### Calculated density and mean nearest-neighbour distance for crystals of space group Pm

The table lists 15 crystals of space group Pm with their density and mean nearest-neighbour distance. We calculated these values with AM05, using SIESTA 5.4.2. The mean atomic mass column requires no calculation. The formula alone determines it.

```
crystal,density (g/cm³),mean nearest-neighbour distance (Å),mean atomic mass (u)
TaSbO5,6.43,1.9362,54.7
NiPt3Si4,11.13,2.3743,94.5
NiPd2PtGe4,10.24,2.4451,94.6
SiGe5P8,3.35,2.3265,45.6
Mg2ZnCdO4,4.60,2.0071,36.3
V2W3C2N3,12.53,2.1225,71.9
Ta2W3C2N3,15.67,2.1886,97.9
Nb2W3C2N3,12.84,2.1839,80.3
Zn4Te2SeS,5.20,2.4612,78.5
Zn5Cd3O8,6.20,1.9958,49.5
MgZn3O4,4.92,1.9772,35.6
Si4Sn3C,4.32,2.2326,60.1
Ga3InAs3P,5.02,2.4566,72.5
SiGe3Sn2N8,5.31,1.8565,42.5
CoPt3Si4,11.27,2.3558,94.6
```

Crystals with a higher density tend to have a higher mean atomic mass. The trend is not strict. Compare SiGe3Sn2N8 with Si4Sn3C. The density is higher for SiGe3Sn2N8 (5.31 g/cm³ against 4.32 g/cm³). The mean atomic mass is lower for SiGe3Sn2N8 (42.5 u against 60.1 u). Density is mean atomic mass over volume per atom. For Si4Sn3C, the mean atomic mass is larger than for SiGe3Sn2N8, but the volume per atom is also larger, 23.078 Å³ against 13.312 Å³. The volume difference dominates. Hence Si4Sn3C is the less dense crystal. The comparison of TaSbO5 with Zn4Te2SeS gives another counterexample. For TaSbO5, the density is 6.43 g/cm³, and for Zn4Te2SeS, it is 5.20 g/cm³. Despite the higher density, TaSbO5 has a mean atomic mass of 54.7 u, which is lower than the 78.5 u of Zn4Te2SeS. Although its atoms are heavier, Zn4Te2SeS is less dense than TaSbO5. Its atoms take up more room, at 25.053 Å³ against 14.122 Å³ per atom. Density equals mean atomic mass over volume per atom. The larger volume of Zn4Te2SeS fully accounts for its lower density. Averaged over the 3 crystals that contain tungsten, the density is 13.68 g/cm³. The other crystals give a mean of 6.50 g/cm³. Among these crystals, the density is highest for Ta2W3C2N3 (15.67 g/cm³). It is lowest for SiGe5P8 (3.35 g/cm³).